Computed minimum direct gap and mean nearest-neighbour distance of crystals that contain carbon

PBEsol calculations in CP2K gave the minimum direct gap and mean nearest-neighbour distance listed here for 14 crystals that contain carbon. These results say nothing about whether each crystal can be made. Some of them exist only on paper.

```
crystal     structure  minimum direct gap (eV)  mean nearest-neighbour distance (Å)
LiCNO             R3m                      4.8                                1.443
CaZnC2O6          R-3                      5.0                                1.486
AgCNO             R3m                      1.7                                1.491
SiC2N4             Pm                      2.3                                1.508
CaCO3            R-3c                      5.1                                1.509
CaC2           I4/mmm                      2.2                                1.688
SiC2             P3m1                      3.0                                1.721
SrC2           I4/mmm                      2.3                                1.759
GeSnC6          P-42m                      0.8                                1.769
BaC2           I4/mmm                      2.1                                1.835
HfSi2C3          P3m1                      0.6                                1.930
HfC       zinc blende                      0.2                                2.162
ScZnInC2        P-4m2                      0.3                                2.248
LiInC        P6_3/mmc                      0.3                                2.396
```

Of the crystals listed, CaCO3 had the largest minimum direct gap, 5.1 eV, and HfC the smallest minimum direct gap, 0.2 eV. In most pairs of crystals, the one with the larger minimum direct gap had the smaller mean nearest-neighbour distance. The comparison of SiC2 with AgCNO ran the other way. With 3.0 eV against 1.7 eV, SiC2 had the larger minimum direct gap, yet its mean nearest-neighbour distance of 1.721 Å was larger than the 1.491 Å of AgCNO. A mean minimum direct gap of 4.1 eV was found for the 4 crystals that contain oxygen, and of 1.4 eV for the others.